The table lists 10 point defects in crystals that contain thallium with their maximum gap near the Fermi level, maximum atomic spin moment and change in volume per atom. All values were calculated with PBEsol in VASP 6.6.1.

| crystal | crystal structure | defect | max. gap near the Fermi level (eV) | max. spin moment of an atom (μB) | change in volume (%) |
|---|---|---|---|---|---|
| Tl2SiF6 | Fm-3m | Hg-doped, cell of 36 atoms | 3.1 | 0.52 | -1.437 |
| NaCa2TlI6 | Amm2 | Te-doped, cell of 30 atoms | 2.6 | 0.36 | -0.387 |
| AlTlF4 | I4/mcm | S-doped, cell of 24 atoms | 2.1 | 0.37 | 5.644 |
| ScTlMo2O8 | P-3m1 | 4.17% P | 1.8 | 0.28 | 1.147 |
| VTl3S4 | I-43m | I-doped, cell of 32 atoms | 1.6 | 0.78 | 2.729 |
| VTl3Se4 | I-43m | 6.25% As | 1.1 | 0.17 | -1.037 |
| TlBS3 | P2_1/c | 12.5% Si | 1.0 | 0.16 | 0.447 |
| Tl3AsS3 | R3m | Sn-doped, +1.6% biaxial strain in the (0001) plane, cell of 28 atoms | 0.5 | 0.20 | 0.458 |
| RbTlO | P4/nmm | P-doped, cell of 24 atoms | 0.3 | 0.19 | -7.360 |
| InTlSe2 | I4/mcm | 25% Mg | 0.2 | 0.10 | -0.123 |

- Crystals with a larger maximum gap near the Fermi level tend to have a larger maximum atomic spin moment as well. The rule is not strict.
- Te-doped NaCa2TlI6 is an exception. Its maximum gap near the Fermi level is larger than that of I-doped VTl3S4 (2.6 eV against 1.6 eV). Yet its maximum atomic spin moment, 0.36 μB, is smaller than that of I-doped VTl3S4, 0.78 μB.
- Of all entries, Hg-doped Tl2SiF6 has the largest maximum gap near the Fermi level (3.1 eV). At the other end stands InTlSe2 with 25% Mg, with 0.2 eV.